# Maximum shift of a host atom and defect formation energy of hydrogen interstitials in crystals that contain tin

The data set covers 7 hydrogen interstitials in crystals that contain tin. For each of them the table gives the maximum shift of a host atom and defect formation energy, calculated with SevenNet-l3i5 in SevenNet.

```
crystal	crystal structure	defect	max. shift of a host atom (Å)	defect formation energy (eV)
Cu2ZnSnS4	I-4	H interstitial, cell of 33 atoms	0.518	0.510
TiCd2SnO6	R3	H interstitial, cell of 41 atoms	0.443	0.141
SiSnC2	P3m1	H interstitial, cell of 33 atoms	0.284	0.572
SnPbSe2	P4/nmm	H interstitial, cell of 33 atoms	0.274	0.819
GeSnO4	Cmmm	H interstitial, cell of 25 atoms	0.241	0.532
Sn	fcc	H interstitial, cell of 28 atoms	0.148	0.678
Si3Sn9O16	C222	H interstitial, cell of 29 atoms	0.102	1.231
```

The maximum shift of a host atom is largest for the H interstitial in Cu2ZnSnS4, at 0.518 Å, and smallest for the H interstitial in Si3Sn9O16, at 0.102 Å. As a rule, the defect formation energy is lower where the maximum shift of a host atom is larger, though not in every case. Compare the H interstitial in Cu2ZnSnS4 with the H interstitial in TiCd2SnO6. With 0.518 Å against 0.443 Å, the H interstitial in Cu2ZnSnS4 has a larger maximum shift of a host atom, yet its defect formation energy of 0.510 eV is higher than the 0.141 eV of the H interstitial in TiCd2SnO6. For the defects, the charge is zero and the reference for exchanged atoms is the pure elements.